### Table of crystals of space group Pnnm with their density, lattice parameter a and band gap

For 8 crystals of space group Pnnm, the table gives density, lattice parameter a and band gap. Everything in it was computed with SCAN in VASP.

| crystal | density (g/cm³) | a (Å) | band gap (eV) |
|---|---|---|---|
| CaCl2 | 2.23 | 6.209 | 6.1 |
| CdCl2 | 4.12 | 6.026 | 3.3 |
| OsSe2 | 10.61 | 4.838 | 0.6 |
| SrCl2 | 2.65 | 6.617 | 5.9 |
| MgCl2 | 2.48 | 5.750 | 5.8 |
| FeSe2 | 7.22 | 4.763 | 1.1 |
| Cs2O | 4.78 | 6.314 | 1.3 |
| FeB4 | 4.66 | 4.499 | 0.0 |

SrCl2 has the largest lattice parameter a in the table (6.617 Å), and FeB4 has the smallest lattice parameter a (4.499 Å). Crystals with a larger band gap mostly have a larger lattice parameter a as well, though not in every case. MgCl2 doesn't fit that tendency. Its band gap is larger than that of Cs2O (5.8 eV against 1.3 eV), yet its lattice parameter a is smaller (5.750 Å against 6.314 Å). Look at MgCl2 5.750 Å, CaCl2 6.209 Å, SrCl2 6.617 Å: one element changes down a group, and the lattice parameter a increases every time.